Calculations with PBE0@PBE, performed in GPAW 26.7.0, provide the band gaps of 7 crystals that contain aluminium, which are shown in the table. All structures had first been relaxed using PBEsol, and these calculations start from the relaxed geometries. The mean atomic mass needs no calculation, since it is determined by the formula of each crystal.

```
crystal            mean atomic mass (u)  band gap (eV)
YAlSe3 (P6_3/mmc)                 70.56          1.663
GaAlAs2 (F-43m)                   61.64          2.287
TaAlO4 (I-4m2)                    45.32          4.817
Sr4Al6O13 (I-43m)                 31.32          5.726
Al2InBN4 (P-42m)                  29.45          3.939
Sr3CaAl6O13 (R3m)                 29.25          5.830
CaLiAlF6 (P312)                   20.89         10.928
```

In general, the mean atomic mass is lower where the band gap is larger, with some exceptions. A case that does not fit is that of TaAlO4 and Al2InBN4. The band gap is 4.817 eV for TaAlO4 and 3.939 eV for Al2InBN4, and the mean atomic mass is 45.32 u and 29.45 u, so the crystal with the larger band gap here has the higher mean atomic mass. Of all the entries, YAlSe3 shows the smallest band gap and CaLiAlF6 the largest, with values of 1.663 eV and 10.928 eV respectively.